We calculated the band gaps of 7 crystals that contain lanthanum with PBEsol, using FLEUR. The table collects the results. The mean atomic mass is not a calculated result. It follows from the formula.

| crystal | structure | mean atomic mass (u) | band gap (eV) |
|---|---|---|---|
| NaLaZr2O6 | Imm2 | 44 | 3.78 |
| Sr3La | Cu3Au type | 100 | 0.00 |
| LaCuPO | P4/nmm | 62 | 0.00 |
| La3LuS4 | Pm-3m | 90 | 0.00 |
| LaScInN3 | Imm2 | 57 | 0.22 |
| La2ScGaO6 | Fm-3m | 49 | 3.06 |
| LaAuO2 | R-3m | 92 | 2.49 |

Crystals with a higher mean atomic mass mostly have a smaller band gap. Compare LaAuO2 and LaCuPO. The mean atomic mass of LaAuO2 is higher, 92 u against 62 u, but its band gap is larger: 2.49 eV against 0.00 eV. If we group by whether the crystals contain oxygen, the 4 that do average 2.33 eV in band gap, and the others 0.07 eV.